### Bulk modulus, transverse speed of sound and elastic constant C44 of crystals of space group P-4m2

The following table contains calculated values of bulk modulus, transverse speed of sound and elastic constant C44 for 14 crystals of space group P-4m2. The calculations were carried out in SIESTA with PBE.

| crystal | bulk modulus (GPa) | transverse speed of sound (km/s) | C44 (GPa) |
|---|---|---|---|
| CdCuO2 | 122 | 2.24 | 21.3 |
| HgCdTe2 | 42 | 1.53 | 21.3 |
| CdPbAs2 | 45 | 1.61 | 22.8 |
| CdHgS2 | 62 | 1.65 | 23.4 |
| Zn2TeSe | 48 | 2.05 | 28.1 |
| HgZnTe2 | 51 | 1.77 | 30.5 |
| InAlSb2 | 44 | 2.26 | 30.9 |
| GaAlSb2 | 47 | 2.51 | 36.9 |
| Al2SbAs | 58 | 3.00 | 44.0 |
| GaAlAs2 | 64 | 3.08 | 51.3 |
| Al2AsP | 75 | 3.84 | 56.1 |
| Ga2AsP | 70 | 3.21 | 58.6 |
| Si3Sn | 71 | 3.75 | 59.9 |
| GaAlN2 | 177 | 4.84 | 154.1 |

In general, the bulk modulus tends to be higher where the transverse speed of sound is higher. This is a tendency, not a strict rule. An exception to this tendency is formed by InAlSb2 and CdHgS2. The transverse speed of sound of InAlSb2 is higher (2.26 km/s against 1.65 km/s), yet its bulk modulus (44 GPa) is lower than that of CdHgS2 (62 GPa).